# Table: surface energy and mean nearest-neighbour distance for films with (100) faces

We ran PET-OMat-S calculations in UPET 0.3.1 on 13 films with (100) faces and collected their surface energy and mean nearest-neighbour distance in the table below.

```json
[
  {"crystal": "HfTiAg(100)", "crystal structure": "I4mm", "film": "4.6 Å", "surface energy (J/m²)": 1.7, "mean nearest-neighbour distance (Å)": 2.77},
  {"crystal": "ZrHfAl6(100)", "crystal structure": "I4mm", "film": "8.0 Å", "surface energy (J/m²)": 1.6, "mean nearest-neighbour distance (Å)": 2.82},
  {"crystal": "TaMo(100)", "crystal structure": "Cmmm", "film": "11.2 Å", "surface energy (J/m²)": 3.0, "mean nearest-neighbour distance (Å)": 2.70},
  {"crystal": "SrPd2Ge2(100)", "crystal structure": "I4/mmm", "film": "4.4 Å", "surface energy (J/m²)": 0.7, "mean nearest-neighbour distance (Å)": 2.60},
  {"crystal": "W3Si4Ge2(100)", "crystal structure": "C2/m", "film": "4.0 Å", "surface energy (J/m²)": 1.9, "mean nearest-neighbour distance (Å)": 2.56},
  {"crystal": "YCuAs2(100)", "crystal structure": "P4/nmm", "film": "3.9 Å", "surface energy (J/m²)": 0.9, "mean nearest-neighbour distance (Å)": 2.57},
  {"crystal": "AlInTl2Se4(100)", "crystal structure": "I-42m", "film": "8.0 Å", "surface energy (J/m²)": 0.1, "mean nearest-neighbour distance (Å)": 2.68},
  {"crystal": "Fe3Co(100)", "crystal structure": "Pmma", "film": "4.0 Å", "surface energy (J/m²)": 2.4, "mean nearest-neighbour distance (Å)": 2.40},
  {"crystal": "FeNi4Pd2(100)", "crystal structure": "C2/m", "film": "4.2 Å", "surface energy (J/m²)": 2.0, "mean nearest-neighbour distance (Å)": 2.47},
  {"crystal": "Ga3Co(100)", "crystal structure": "P4_2/mnm", "film": "12.5 Å", "surface energy (J/m²)": 1.4, "mean nearest-neighbour distance (Å)": 2.39},
  {"crystal": "AlGaInSb3(100)", "crystal structure": "Imm2", "film": "4.4 Å", "surface energy (J/m²)": 0.4, "mean nearest-neighbour distance (Å)": 2.68},
  {"crystal": "ZnAl4Pt(100)", "crystal structure": "I422", "film": "6.1 Å", "surface energy (J/m²)": 0.9, "mean nearest-neighbour distance (Å)": 2.54},
  {"crystal": "Al5Co2(100)", "crystal structure": "C2/m", "film": "11.1 Å", "surface energy (J/m²)": 1.4, "mean nearest-neighbour distance (Å)": 2.46}
]
```

Plotting the mean nearest-neighbour distance against the surface energy for this set gives no clear pattern.